We calculated the formation energy and density of states near the Fermi level of 12 crystals that contain zinc with PBEsol, using GPAW, and collect the results here. The column with the mean atomic mass needs no calculation, since it follows from the formula.

```
crystal,structure,formation energy (eV/atom),DOS within 0.2 eV of the Fermi level (states/eV per atom),mean atomic mass (u)
Zn3As2,Pn-3m,0.0663,0.189,69.2
ZnAlCd,P4mm,0.0958,0.283,68.3
ZnCu6Ge,P-6m2,-0.0601,0.304,64.9
ZnSnTe2,R-3m,-0.2117,0.324,109.8
CaZn5,P6/mmm,-0.2267,0.333,61.2
ZnPbTeSe,Fmmm,-0.0392,0.334,119.8
Zn2Al3,Immm,0.0292,0.361,42.3
Zn2Cd3Pt3,Pmm2,-0.2181,0.394,131.7
TiZn3,Fm-3m,-0.1075,0.466,61.0
ZnTe,rock salt,-0.1631,0.486,96.5
Zn4GaRe,F-43m,0.2947,0.628,86.2
ZnCo2Ge,Heusler,-0.1959,0.659,64.0
```

The density of states near the Fermi level spans from 0.189 states/eV per atom for Zn3As2 to 0.659 states/eV per atom for ZnCo2Ge. Sorting the crystals by density of states near the Fermi level does not put them in any recognizable order of formation energy.